### Calculated density, formation energy and volume per atom of crystals of space group P6_3/mmc

The table covers 8 crystals of space group P6_3/mmc. Its columns give the density, formation energy and volume per atom, as calculated with SevenNet-l3i5 in SevenNet.

```
crystal  density (g/cm³)  formation energy (eV/atom)  volume per atom (Å³)
BaTiS3              3.98                       -1.68                23.497
ScAlSe3             4.22                       -1.11                24.307
NaCuAs              4.31                       -0.21                20.733
YAlSe3              4.50                       -1.25                26.066
LaAlSe3             4.74                       -1.31                28.218
TiZn2               6.49                       -0.22                15.225
MnCoGe              8.39                       -0.23                12.302
Cr3Pt              11.35                       -0.08                12.836
```

Most crystals with a larger volume per atom show a lower formation energy. The tendency does not hold for NaCuAs and MnCoGe. The volume per atom of NaCuAs is larger: 20.733 Å³ against 12.302 Å³. But its formation energy is higher: -0.21 eV/atom against -0.23 eV/atom. YAlSe3 is another exception. Its volume per atom of 26.066 Å³ is larger than that of BaTiS3 (23.497 Å³), yet its formation energy of -1.25 eV/atom is higher than the -1.68 eV/atom of BaTiS3. Down the group, the formation energy falls at each step: ScAlSe3 -1.11 eV/atom, YAlSe3 -1.25 eV/atom, LaAlSe3 -1.31 eV/atom.